Calculated lattice parameter a and density of crystals of space group P2_13

This table gives calculated values of the lattice parameter a and density for 10 crystals of space group P2_13. The calculations were carried out with PBE in the unnamed plane-wave code.

```
crystal  a (Å)  density (g/cm³)
SnSO      5.81            5.657
AlNi      4.63            5.747
AlAg      5.15            6.540
AlRu      4.83            7.534
HfSO      5.71            8.066
MoGe      5.00            8.971
PdGe      5.06            9.193
PtGe      5.12           13.220
WGe       5.00           13.595
GaPt      4.97           14.313
```

The lattice parameter a does not follow the density in any evident way here. In this set, GaPt stands at the top in density, with 14.313 g/cm³, and SnSO at the bottom, with 5.657 g/cm³. Although SnSO and AlNi are almost equal in density, at 5.657 g/cm³ and 5.747 g/cm³, their lattice parameter a differs markedly: 5.81 Å against 4.63 Å.